For 9 films that contain iron, the table gives the density of states near the Fermi level and net spin moment per atom that WC calculations in FLEUR yield. PBEsol provides the relaxed crystal structures that these calculations start from.

| crystal | crystal structure | film | DOS within 0.2 eV of the Fermi level (states/eV per atom) | net moment per atom (μB) |
|---|---|---|---|---|
| Fe2NiCu3(010) | – | 11 Å, Fe at the surface | 0.83 | 1.0 |
| Al3Fe2(001) | I4/mmm | 21.4 Å | 0.86 | 0.0 |
| Fe3Ni(010) | Cmmm | 5.8 Å | 0.93 | 2.2 |
| FeNiPd(010) | Imm2 | 8.8 Å | 1.06 | 1.3 |
| Fe5Co3Ru2(110) | – | 10 Å, Ru at the surface | 1.06 | 1.9 |
| FeCoPt2(110) | – | 8 Å, Co at the surface | 1.08 | 1.4 |
| CrFe2(10-10) | – | 10 Å, Fe at the surface | 1.08 | 1.3 |
| FeCo(11-20) | R-3m | 7.5 Å | 1.24 | 2.1 |
| FeRu2Sn(110) | Heusler | 4.3 Å | 1.42 | 0.7 |

The lowest density of states near the Fermi level belongs to Fe2NiCu3(010) (0.83 states/eV per atom), the highest density of states near the Fermi level to FeRu2Sn(110) (1.42 states/eV per atom). The density of states near the Fermi level does not follow the net spin moment per atom in any clear way here. The mean density of states near the Fermi level is 0.94 states/eV per atom among the 3 crystals that contain nickel, compared with 1.12 states/eV per atom among the others.